# A table of ionisation energy, band gap and mean nearest-neighbour distance for films that contain bromine

In this example we computed the ionisation energy, band gap and mean nearest-neighbour distance of 8 films that contain bromine. Every calculation used LDA and was run in VASP.

\begin{tabular}{lrrrrr}
\hline
crystal & crystal structure & film & ionisation energy (eV) & band gap (eV) & mean nearest-neighbour distance (Å) \\
\hline
RbBr(110) & CsCl type & 16.8 Å & 5.44 & 3.7 & 3.42 \\
CsPbBr3(010) & Pnma & 9.0 Å & 6.04 & 3.0 & 2.93 \\
K2BrCl(10-10) & R-3m & 3.8 Å & 5.65 & 3.3 & 2.89 \\
MgSn2Br6(10-10) & P-31m & 6.1 Å & 6.18 & 2.2 & 2.67 \\
Na4Br2O(001) & I4/mmm & 14.5 Å & 4.49 & 2.1 & 2.43 \\
Li5Br2Cl3(11-20) & R-3m & 3.6 Å & 6.82 & 4.7 & 2.30 \\
Si3Br(0001) & – & 10 Å, H-capped, Br at the surface & 5.28 & 0.5 & 2.28 \\
BaSrCuBrO2(11-20) & R3m & 6.1 Å & 3.22 & 1.3 & 2.18 \\
\hline
\end{tabular}

- The highest ionisation energy in the table belonged to Li5Br2Cl3(11-20), with 6.82 eV, and the lowest to BaSrCuBrO2(11-20), with 3.22 eV.
- The ionisation energy and the band gap tended to move together. Crystals whose ionisation energy was higher mostly had a band gap that was larger.
- Not all crystals followed this. Compared with RbBr(110), MgSn2Br6(10-10) had a higher ionisation energy, 6.18 eV against 5.44 eV, and still a smaller band gap, 2.2 eV against 3.7 eV.